This table contains 17 crystals of space group C2/m. Their density, net spin moment per atom and volume per atom were computed with PBEsol in VASP 6.6.1.

| crystal | density (g/cm³) | net moment per atom (μB) | volume per atom (Å³) |
|---|---|---|---|
| Gd2O3 | 8.50 | 2.800 | 14.2 |
| FeNi3 | 9.10 | 1.109 | 10.6 |
| Fe2As2O7 | 4.69 | 0.732 | 12.0 |
| YbEuMg4Bi4 | 7.09 | 0.699 | 29.4 |
| TaMnSi2Pb2 | 10.17 | 0.547 | 19.2 |
| NbV3O8 | 5.07 | 0.333 | 10.2 |
| Mg2TiMnPt2O8 | 6.60 | 0.297 | 12.0 |
| Sr2RuSnO6 | 6.43 | 0.200 | 12.7 |
| HfRuSn2O6 | 8.05 | 0.194 | 12.6 |
| CsSrFe4As4 | 6.42 | 0.167 | 19.2 |
| Cu2P2O7 | 4.10 | 0.166 | 11.1 |
| CoNi2Sn2S2 | 7.31 | 0.134 | 15.5 |
| Ti3Se4 | 5.81 | 0.030 | 18.7 |
| NaFeO2 | 4.43 | 0.000 | 10.4 |
| VAu4 | 17.04 | 0.000 | 16.3 |
| MnIr | 15.77 | 0.000 | 13.0 |
| KCrO2 | 4.36 | 0.000 | 11.7 |

The density and the net spin moment per atom vary largely independently of each other in the table.